### Calculated density and volume per atom of crystals of space group Ia-3

Below are the density and volume per atom of 8 crystals of space group Ia-3. They were calculated with SevenNet-0. The program was SevenNet. The column for mean atomic mass needs no calculation. It is taken from the chemical formula.

```
crystal  density (g/cm³)  mean atomic mass (u)  volume per atom (Å³)
In2O3                6.8                    56                13.652
Sn                   5.9                   119                33.173
Ge                   5.5                    73                21.872
Y2O3                 4.9                    45                15.327
Mn2O3                4.7                    32                11.106
V2O3                 4.5                    30                11.015
Sc2O3                3.8                    28                12.171
Al2O3                3.8                    20                 9.016
```

The largest volume per atom belongs to Sn. The smallest volume per atom belongs to Al2O3. The table shows a tendency. The mean atomic mass mostly grows with the volume per atom. Y2O3 and In2O3 form an exception. Y2O3 has the larger volume per atom of the two, with 15.327 Å³ against 13.652 Å³. Its mean atomic mass, however, is lower, with 45 u against 56 u.